VASP calculations with PBE+U give the lattice parameter a and maximum atomic spin moment listed here for 11 crystals of space group Fd-3m that contain oxygen.

<table>
<tr><th>crystal</th><th>a (Å)</th><th>max. spin moment of an atom (μB)</th></tr>
<tr><td>V2Pt2O7</td><td>9.78</td><td>1.95</td></tr>
<tr><td>Ni2Ag2OF6</td><td>10.30</td><td>1.83</td></tr>
<tr><td>Gd2Ge2O7</td><td>10.13</td><td>6.84</td></tr>
<tr><td>Mn2Os2O7</td><td>10.10</td><td>4.61</td></tr>
<tr><td>V2Ru2O7</td><td>9.75</td><td>2.02</td></tr>
<tr><td>Mn2In2O7</td><td>9.88</td><td>3.19</td></tr>
<tr><td>Sc2Mn2O7</td><td>9.70</td><td>3.14</td></tr>
<tr><td>V2Bi2O7</td><td>10.35</td><td>1.06</td></tr>
<tr><td>Cr2Rh2O7</td><td>9.60</td><td>2.83</td></tr>
<tr><td>Mn2Ru2O7</td><td>9.99</td><td>4.55</td></tr>
<tr><td>Cr2Bi2O7</td><td>10.67</td><td>3.73</td></tr>
</table>

Here the maximum atomic spin moment says little about the lattice parameter a.